The table covers 10 crystals of space group Fm-3m. Their Young's modulus and density were not measured but calculated, using r2SCAN as implemented in the unnamed code. Some of the crystals listed here exist only on paper. The calculations did not establish whether each of them can be made.

| crystal | Young's modulus (GPa) | density (g/cm³) |
|---|---|---|
| Cs2SnCl6 | 16.4 | 3.4 |
| Ca6SiBiN2 | 112.3 | 3.7 |
| Cs2ScInBr6 | 17.4 | 3.9 |
| Cs2InSbBr6 | 20.7 | 4.1 |
| Sr2FeRuO6 | 236.9 | 5.9 |
| AcLa7 | 29.9 | 6.6 |
| MnFeNi6 | 271.2 | 8.7 |
| Cu6PdPt | 151.5 | 11.4 |
| Ta3Nb | 156.9 | 14.6 |
| CoPt7 | 214.1 | 19.8 |

The density ranged from 3.4 g/cm³ for Cs2SnCl6 to 19.8 g/cm³ for CoPt7. A higher density tended to go with a higher Young's modulus in this table.

Cu6PdPt and Sr2FeRuO6 did not fit this. The density of Cu6PdPt was higher (11.4 g/cm³ against 5.9 g/cm³), but its Young's modulus, 151.5 GPa, was lower than the 236.9 GPa of Sr2FeRuO6. Another exception was found for Cs2InSbBr6, which had a higher density than Ca6SiBiN2 (4.1 g/cm³ and 3.7 g/cm³) but a Young's modulus that was lower (20.7 GPa and 112.3 GPa). Averaged over the 3 crystals that contain caesium, the density was 3.8 g/cm³. For the remaining crystals the mean was 10.1 g/cm³.